**Crystals of space group Fd-3m: net spin moments per atom**

The table below gives the net spin moments per atom of 8 crystals of space group Fd-3m, as calculated with r2SCAN in VASP. Structural relaxation preceded these calculations and was carried out with PBE. The values of mean atomic mass are taken from the formula of each crystal and were not calculated.

| crystal | net moment per atom (μB) | mean atomic mass (u) |
|---|---|---|
| FeNiO2 | 1.50 | 37 |
| MnO2 | 1.00 | 29 |
| FeO2 | 0.67 | 29 |
| CdNiO2 | 0.50 | 51 |
| V3O4 | 0.43 | 31 |
| LiNiO2 | 0.25 | 24 |
| Fe3N4 | 0.16 | 32 |
| Ir3O4 | 0.00 | 92 |

Within this set of crystals, the net spin moment per atom shows no evident dependence on the mean atomic mass. The largest net spin moment per atom in the table belongs to FeNiO2 (1.50 μB). The smallest is that of Ir3O4 (0.00 μB).